Table of minimum optical phonon frequency, elastic constant C33, formation energy and elastic constant C13 for crystals of space group I-4 that contain oxygen

Listed are 10 crystals of space group I-4 that contain oxygen. For each, minimum optical phonon frequency, elastic constant C33, formation energy and elastic constant C13 were calculated with MACE-MPA-0, using MACE.

```
crystal    min. optical phonon at Γ (cm⁻¹)  C33 (GPa)  formation energy (eV/atom)  C13 (GPa)
ScPO4                                 46.6         36                      -3.003       7.90
Cd4SiSnO8                             47.3         92                      -1.639      58.19
RbLaAu4O8                             86.2        210                      -1.084      67.46
LaScNb2O8                             89.0        152                      -3.157      79.92
ZnCu2SnO4                             28.4        130                      -1.058      97.48
Cu4SiGeO8                             75.9        117                      -1.274     101.89
MgZn4O5                              126.8        156                      -1.808     112.11
LaTaSi2O8                            108.7        200                      -2.998     120.87
HfGe2SnO8                            118.4        244                      -2.226     122.10
YNbGe2O8                             143.1        222                      -2.450     125.05
```

Of all entries, HfGe2SnO8 has the highest elastic constant C33, at 244 GPa, and ScPO4 the lowest, at 36 GPa. The data show a general tendency for minimum optical phonon frequency to increase as elastic constant C33 increases. RbLaAu4O8 departs from the tendency relative to MgZn4O5: elastic constant C33 210 GPa against 156 GPa, minimum optical phonon frequency 86.2 cm⁻¹ against 126.8 cm⁻¹. Its minimum optical phonon frequency is thus lower although its elastic constant C33 is higher. Likewise, ZnCu2SnO4 (elastic constant C33 130 GPa, minimum optical phonon frequency 28.4 cm⁻¹) and Cd4SiSnO8 (elastic constant C33 92 GPa, minimum optical phonon frequency 47.3 cm⁻¹) do not follow the tendency: ZnCu2SnO4 has the higher elastic constant C33, but its minimum optical phonon frequency is lower.

Not all of these crystals are necessarily makeable. The calculations do not address this, and some crystals exist only on paper.